For 6 crystals of space group R-3 that contain sulfur we ran LDA calculations in VASP. The table shows the resulting density, band gap and lattice parameter a. With LDA, calculated band gaps tend to come out smaller than measured ones.

```
crystal,density (g/cm³),band gap (eV),a (Å)
YMo6S8,5.96,0.000,8.90
LuMo6S8,6.58,0.000,8.89
HgSnS3,6.32,0.506,6.51
CdSnS3,5.09,0.420,6.50
MgGeS3,3.48,0.763,6.14
Cr2S3,4.51,0.000,5.66
```

On the whole, a higher density goes with a larger lattice parameter a in this table. Expect some exceptions. An example that breaks the pattern: LuMo6S8 (density 6.58 g/cm³, lattice parameter an 8.89 Å) and YMo6S8 (density 5.96 g/cm³, lattice parameter an 8.90 Å). Although the density of LuMo6S8 is higher, its lattice parameter a is smaller.